This table holds the density, mean nearest-neighbour distance and band gap for 7 crystals that contain zirconium. None of it is measured: the numbers were computed with LDA+U, using VASP 6.6.1.

```
crystal           structure  density (g/cm³)  mean nearest-neighbour distance (Å)  band gap (eV)
ZrO2               I4_1/amd            4.883                               2.0541            3.9
BaZr2PbO6            P4/mmm            7.304                               2.2347            3.3
BaSrZr2O6            P4/mmm            5.945                               2.2264            3.2
Zr3TiO8                C222            4.668                               2.0047            3.2
BaZrO3     cubic perovskite            6.375                               2.2527            3.1
ZrTiO4                I-4m2            4.426                               1.9801            2.6
ZrTi3O8                C222            4.161                               1.9488            2.5
```

- The mean nearest-neighbour distance and the density mostly rise together here, with a few crystals out of step.
- For BaZrO3 and BaZr2PbO6 the rule breaks down. The mean nearest-neighbour distance is 2.2527 Å for BaZrO3 and 2.2347 Å for BaZr2PbO6, while the density is 6.375 g/cm³ for BaZrO3 and 7.304 g/cm³ for BaZr2PbO6, so the density of BaZrO3 is lower.
- The 3 crystals that contain barium have a mean density of 6.541 g/cm³. The others average 4.534 g/cm³.
- Of all the entries, BaZr2PbO6 has the highest density, at 7.304 g/cm³, and ZrTi3O8 has the lowest, at 4.161 g/cm³.